This covers 11 films that contain aluminium. For each one the table gives electron affinity and minimum direct gap, calculated with LAK in VASP. I didn't relax the structures with the method used here. They had been relaxed with PBE beforehand.

| crystal | crystal structure | film | electron affinity (eV) | minimum direct gap (eV) |
|---|---|---|---|---|
| Al2GaSb2As(11-20) | P3m1 | 8.6 Å | 3.9 | 1.538 |
| AlAs(110) | zinc blende | 12.2 Å | 4.1 | 2.156 |
| AlB2N3(100) | Imm2 | 4.1 Å | 3.9 | 1.884 |
| LiAlO2(001) | P4_12_12 | 9.4 Å | 2.3 | 4.364 |
| AlInAs2(11-20) | R3m | 8.4 Å | 3.8 | 1.776 |
| AlGaInP3(010) | Cm | 4.0 Å | 3.5 | 2.603 |
| GaAlP2(11-20) | P3m1 | 9.7 Å | 3.7 | 2.377 |
| Al4SbAsP2(010) | Cm | 10.1 Å | 4.3 | 1.368 |
| Al2SbAs(11-20) | R3m | 4.2 Å | 3.5 | 2.230 |
| Al2AsP(11-20) | P3m1 | 7.9 Å | 3.6 | 2.380 |
| AlSb(110) | zinc blende | 13.2 Å | 3.9 | 1.727 |

There is a rough inverse trend. A larger electron affinity mostly comes with a smaller minimum direct gap. Compare AlAs(110) with Al2GaSb2As(11-20). AlAs(110) has a larger electron affinity (4.1 eV against 3.9 eV). Its minimum direct gap, though, is larger: 2.156 eV against 1.538 eV. The largest electron affinity in the table belongs to Al4SbAsP2(010) (4.3 eV). The smallest belongs to LiAlO2(001) (2.3 eV).